## Defect formation energy, outward shift of the neighbours and maximum shift of a host atom of point defects in crystals that contain oxygen

The following table holds calculated values. It gives the defect formation energy, outward shift of the neighbours and maximum shift of a host atom for 10 point defects in crystals that contain oxygen. The calculations used MACE-MPA-0+D3(BJ) in MACE.

| crystal | crystal structure | defect | defect formation energy (eV) | mean outward shift of neighbours (Å) | max. shift of a host atom (Å) |
|---|---|---|---|---|---|
| Ba2TaAlO6 | Fm-3m | Ta vacancy, cell of 39 atoms | 16.4 | 0.2 | 0.17 |
| MgZnO2 | Pmc2_1 | Mg vacancy, cell of 31 atoms | 7.2 | 0.2 | 0.44 |
| ZrO2 | Pca2_1 | O vacancy (3-fold site), cell of 23 atoms | 6.1 | 0.1 | 0.11 |
| LiInO2 | P4/nmm | In vacancy, +1.5% biaxial strain in the (001) plane, cell of 31 atoms | 6.0 | 0.3 | 0.34 |
| SiO2 | C2 | O vacancy (site 5 of 5), cell of 23 atoms | 5.7 | -0.2 | 0.38 |
| LaAlO3 | I4/mcm | Al-on-La antisite, cell of 40 atoms | 5.6 | -0.1 | 0.55 |
| KPH2SO3 | Cm | O vacancy (next to 1 H), cell of 31 atoms | 3.8 | -0.9 | 0.95 |
| Li3AsO4 | Pmn2_1 | O vacancy (site 1 of 3), cell of 31 atoms | 3.6 | -0.2 | 0.38 |
| Sr2HfSnO6 | I4/m | Hf-on-Sr antisite, cell of 30 atoms | 3.4 | -0.2 | 0.44 |
| ZrHf2TiO8 | Pm | Zr-on-Hf antisite (site 2 of 2), cell of 24 atoms | 0.6 | 0.0 | 0.02 |

Among these crystals, the defect formation energy is highest for the Ta vacancy in Ba2TaAlO6 (16.4 eV). It is lowest for the Zr-on-Hf antisite in ZrHf2TiO8 (0.6 eV). Where the defect formation energy is higher, the outward shift of the neighbours is usually larger too. The O vacancy in SiO2 and the Zr-on-Hf antisite in ZrHf2TiO8 form an exception. The O vacancy in SiO2 has the higher defect formation energy of the two, with 5.7 eV against 0.6 eV. Its outward shift of the neighbours, however, is smaller, with -0.2 Å against 0.0 Å.

We consider neutral defects only. Each energy assumes that atoms are exchanged with the pure elements.